## Table of volume per atom, band gap and density for crystals that contain chlorine

For 12 crystals that contain chlorine, the table gives the volume per atom, band gap and density as calculated in the unnamed plane-wave code at the PBEsol level. Unlike the other columns, the mean atomic mass is fixed by the formula alone.

| crystal | mean atomic mass (u) | volume per atom (Å³) | band gap (eV) | density (g/cm³) |
|---|---|---|---|---|
| HCl (rock salt) | 18.23 | 10.96 | 0.00 | 2.8 |
| NaCl3 (Pm-3n) | 32.34 | 19.65 | 0.00 | 2.7 |
| Cs2BrCl6F (Fm-3m) | 57.74 | 26.04 | 0.95 | 3.7 |
| MoCl6 (P-31m) | 44.09 | 25.52 | 0.96 | 2.9 |
| CsGeCl3 (R3m) | 62.38 | 29.86 | 1.33 | 3.5 |
| TlCl (NiAs type) | 119.91 | 31.60 | 1.77 | 6.3 |
| CuCl (P3_121) | 49.50 | 20.48 | 2.06 | 4.0 |
| CsCl (zinc blende) | 84.18 | 56.15 | 4.48 | 2.5 |
| NaCl (P6_3/mmc) | 29.22 | 26.88 | 4.73 | 1.8 |
| NaCl (R3m) | 29.22 | 22.31 | 4.79 | 2.2 |
| NaCl (zinc blende) | 29.22 | 29.48 | 4.84 | 1.6 |
| HCl (I4mm) | 18.23 | 20.31 | 5.05 | 1.5 |

The volume per atom is largest for CsCl, at 56.15 Å³, and smallest for HCl (rock salt), at 10.96 Å³. Compared pair by pair, the crystal whose mean atomic mass is higher usually has the larger volume per atom too. The tendency does not hold for CuCl and NaCl (P6_3/mmc). Although CuCl has a higher mean atomic mass (49.50 u against 29.22 u), its volume per atom of 20.48 Å³ is smaller than the 26.88 Å³ of NaCl (P6_3/mmc). Likewise, the volume per atom of MoCl6 is smaller than that of NaCl (zinc blende) (25.52 Å³ against 29.48 Å³), even though MoCl6 has the higher mean atomic mass, 44.09 u against 29.22 u. Averaged over the 3 crystals that contain caesium, the volume per atom is 37.35 Å³. For the rest it is 23.02 Å³.